Ionisation energy and surface energy across a set of films with (0001) faces

For 10 films with (0001) faces, the table gives ionisation energy and surface energy as calculated with LDA in CP2K 2026.2.

<table>
<tr><th>crystal</th><th>crystal structure</th><th>film</th><th>ionisation energy (eV)</th><th>surface energy (J/m²)</th></tr>
<tr><td>Ge3N4(0001)</td><td>P6_3/m</td><td>6.2 Å</td><td>6.36</td><td>2.349</td></tr>
<tr><td>Si3N4(0001)</td><td>P6_3/m</td><td>5.8 Å</td><td>6.55</td><td>3.027</td></tr>
<tr><td>La2O3(0001)</td><td>P-3m1</td><td>18.1 Å</td><td>5.77</td><td>0.957</td></tr>
<tr><td>Ga2O3(0001)</td><td>R-3c</td><td>4.5 Å</td><td>6.53</td><td>1.422</td></tr>
<tr><td>Al2S3(0001)</td><td>R-3c</td><td>8.2 Å</td><td>7.10</td><td>0.253</td></tr>
<tr><td>MgSnO3(0001)</td><td>R-3</td><td>4.7 Å</td><td>5.65</td><td>1.170</td></tr>
<tr><td>AlCoO3(0001)</td><td>R-3</td><td>8.6 Å</td><td>6.50</td><td>1.854</td></tr>
<tr><td>Y2O3(0001)</td><td>R-3c</td><td>5.0 Å</td><td>3.64</td><td>1.655</td></tr>
<tr><td>Te(0001)</td><td>P3_121</td><td>5.9 Å</td><td>5.72</td><td>0.298</td></tr>
<tr><td>B6P(0001)</td><td>R-3m</td><td>7.9 Å</td><td>5.57</td><td>3.184</td></tr>
</table>

With 3.184 J/m², B6P(0001) has the highest surface energy in the table, while Al2S3(0001) has the lowest, 0.253 J/m². The ionisation energy does not follow the surface energy in any clear way across these crystals.